## Calculated formation energy, volume per atom and density for crystals of space group Cm that contain phosphorus

Table of formation energy, volume per atom and density for 10 crystals of space group Cm that contain phosphorus. The calculations were done in UPET 0.3.1 with PET-MAD-S 1.6.

| crystal | formation energy (eV/atom) | volume per atom (Å³) | density (g/cm³) |
|---|---|---|---|
| GaIn2As2P | −0.3972 | 25.557 | 5.200 |
| Ga4In4As3P5 | −0.4040 | 23.848 | 4.864 |
| Al5InSbAs3P2 | −0.5105 | 23.933 | 3.806 |
| Al3Ga2SbP4 | −0.5215 | 21.947 | 3.526 |
| Al4SbAsP2 | −0.5277 | 23.202 | 3.279 |
| Al3Ga3As4P2 | −0.5495 | 22.002 | 4.099 |
| LiPSe2 | −0.5524 | 20.562 | 3.954 |
| TaAsP | −0.6227 | 16.980 | 9.351 |
| Al4Ga2AsP5 | −0.6440 | 20.821 | 3.171 |
| Ta2AsP | −0.8291 | 16.505 | 11.766 |

GaIn2As2P comes out with the highest formation energy, −0.3972 eV/atom. The lowest formation energy belongs to Ta2AsP, at −0.8291 eV/atom. Volume per atom and formation energy tend to go up together here: where the volume per atom is larger, the formation energy is mostly higher as well. Al5InSbAs3P2 and Ga4In4As3P5 don't fit this. The volume per atom of Al5InSbAs3P2 is larger (23.933 Å³ vs. 23.848 Å³), but its formation energy of −0.5105 eV/atom is lower than the −0.4040 eV/atom of Ga4In4As3P5.